Listed: density of states near the Fermi level and work function of 7 films with (110) faces. All values were calculated with LDA in Quantum ESPRESSO 7.5. The calculations used structures previously relaxed with PBEsol.

\begin{tabular}{lrrrr}
\hline
crystal & crystal structure & film & DOS within 0.2 eV of the Fermi level (states/eV per atom) & work function (eV) \\
\hline
CoSi2(110) & – & 8 Å, Si at the surface & 0.654 & 5.212 \\
Rh(110) & fcc & 13.4 Å & 1.501 & 5.044 \\
W6C5(110) & C2/m & 8.7 Å & 0.378 & 4.688 \\
RhPb(110) & CsCl type & 11.7 Å & 0.937 & 4.463 \\
InB2N3(110) & – & 8 Å, In at the surface & 0.264 & 4.228 \\
TiN(110) & rock salt & 5.9 Å & 0.496 & 3.682 \\
LaTiSi2(110) & Pmn2\_1 & 10.1 Å & 0.783 & 3.511 \\
\hline
\end{tabular}

The density of states near the Fermi level is of no clear help in judging the work function for these crystals. Of all entries, the work function is largest for CoSi2(110), at 5.212 eV, and smallest for LaTiSi2(110), at 3.511 eV.